**Computed minimum direct gap, formation energy and lattice parameter a for a set of crystals with the half-Heusler structure**

The minimum direct gap, formation energy and lattice parameter a given below for 7 crystals with the half-Heusler structure were obtained from rSCAN calculations performed with VASP. We note that the mean atomic mass follows from the composition and was not computed.

| crystal | mean atomic mass (u) | minimum direct gap (eV) | formation energy (eV/atom) | a (Å) |
|---|---|---|---|---|
| TiNF | 27 | 2.604 | −2.130 | 4.890 |
| ZrNF | 41 | 4.240 | −2.670 | 5.173 |
| VCoSi | 46 | 1.333 | −0.547 | 5.377 |
| VIrSi | 90 | 1.235 | −0.732 | 5.715 |
| TiPtGe | 105 | 1.942 | −0.958 | 5.949 |
| HfPtSi | 134 | 2.470 | −1.110 | 6.062 |
| HfPtGe | 149 | 1.579 | −1.071 | 6.128 |

Across the table, the formation energy is highest for VCoSi (−0.547 eV/atom) and lowest for ZrNF (−2.670 eV/atom). Crystals with a larger minimum direct gap generally have a lower formation energy, although the trend is not without exceptions. The trend does not hold for VCoSi and VIrSi. The minimum direct gap is larger for VCoSi (1.333 eV) than for VIrSi (1.235 eV), but the formation energy of VCoSi, −0.547 eV/atom, is higher than the −0.732 eV/atom of VIrSi.